Maximum atomic spin moment and maximum gap near the Fermi level for a set of point defects in crystals that contain chlorine

For 7 point defects in crystals that contain chlorine, the following table gives the maximum atomic spin moment and maximum gap near the Fermi level as calculated with PBE in CP2K 2026.2. Before these calculations, the crystal structures are relaxed with PBEsol.

```
crystal      crystal structure                                                                              defect  max. spin moment of an atom (μB)  max. gap near the Fermi level (eV)
LaB2ClO4                   P-1                                                           N-doped, cell of 32 atoms                               0.9                               3.747
Rb2PtCl6                 Fm-3m                                                                            4.17% Se                               0.9                               0.559
Na3Li3I2Cl4               P2/m                                          Cl vacancy (site 1 of 2), cell of 23 atoms                               0.3                               1.319
ZnCl2                    I-42d                                                          Ag-doped, cell of 30 atoms                               0.3                               2.944
Cs2YAgCl6                Fm-3m                                                          Te-doped, cell of 30 atoms                               0.9                               2.267
K4BrCl3                   R-3m  Cl vacancy (site 2 of 2), +1% biaxial strain in the (0001) plane, cell of 31 atoms                               0.2                               3.608
Li6MgCl8                 Fm-3m                                          Cl vacancy (5-fold site), cell of 29 atoms                               0.5                               3.561
```

Across the table, the maximum gap near the Fermi level gives no clear indication of the maximum atomic spin moment. N-doped LaB2ClO4 has the largest maximum gap near the Fermi level in the table, 3.747 eV, and Rb2PtCl6 with 4.17% Se has the smallest, 0.559 eV.